The table lists the maximum gap near the Fermi level and maximum atomic spin moment of 8 point defects in crystals that contain oxygen. All values were calculated with PBEsol+D3(BJ) in GPAW. These calculations use structures that were relaxed with PBE.

```
crystal    crystal structure                                      defect  max. gap near the Fermi level (eV)  max. spin moment of an atom (μB)
Al3GaO6                   R3                  Hg-doped, cell of 40 atoms                                3.17                             0.164
NaGaSi2O6               C2/c                                      25% Sb                                1.88                             0.188
Li2CuO2                 Immm                                       25% F                                0.81                             0.325
Si4SN4O                   Cm  Si vacancy (4-fold site), cell of 29 atoms                                3.72                             0.337
Si2GeSnO8               Cmmm                Si vacancy, cell of 23 atoms                                2.27                             0.376
SiO2                P4_2/mnm            F interstitial, cell of 25 atoms                                3.44                             0.379
Ga4GeO8                 C2/m  Ga vacancy (6-fold site), cell of 25 atoms                                1.92                             0.400
CaGa4O7                 C2/c  Ga vacancy (site 2 of 2), cell of 23 atoms                                1.93                             0.455
```

Compare the maximum gap near the Fermi level with the maximum atomic spin moment. No clear pattern connects the two in this table. The range of the maximum atomic spin moment runs from 0.164 μB for Hg-doped Al3GaO6 to 0.455 μB for the Ga vacancy in CaGa4O7.